The table below lists the change in volume per atom and gap between filled and empty levels of 9 zinc-doped crystals that contain silicon, all calculated with r2SCAN in the unnamed code.

| crystal | crystal structure | defect | change in volume (%) | gap between filled and empty levels (eV) |
|---|---|---|---|---|
| CdCu2SiS4 | Pmn2_1 | Zn-doped, cell of 32 atoms | −1.56 | 1.52 |
| CdCuAgSiSe4 | I-4 | Zn-doped, cell of 32 atoms | −1.33 | 0.65 |
| SiO2 | P4_2/mnm | Zn-doped, cell of 24 atoms | 3.91 | 0.00 |
| SiN2 | Pa-3 | Zn-doped, cell of 48 atoms | 1.40 | 0.11 |
| LiSiBO4 | I-4 | Zn-doped, cell of 35 atoms | 5.75 | 0.00 |
| Cu2SiS3 | Cmc2_1 | Zn-doped, cell of 36 atoms | 1.11 | 0.48 |
| Si3N4 | P31c | Zn-doped, cell of 28 atoms | 2.62 | 0.02 |
| BaSi2 | Pnma | Zn-doped, cell of 48 atoms | −0.01 | 0.79 |
| Si | Ia-3 | Zn-doped, cell of 64 atoms | −0.21 | 0.00 |

The largest change in volume per atom belongs to Zn-doped LiSiBO4 (5.75 %), while Zn-doped CdCu2SiS4 has the smallest (−1.56 %). There is a general tendency in the table for a larger gap between filled and empty levels to go along with a smaller change in volume per atom. Compare Zn-doped SiN2 and Zn-doped Si: the gap between filled and empty levels is larger for Zn-doped SiN2 (0.11 eV, against 0.00 eV), while the change in volume per atom is larger (1.40 %, against −0.21 %). On average, the change in volume per atom is −0.59 % for the 3 crystals that contain copper and 2.24 % for the remaining ones.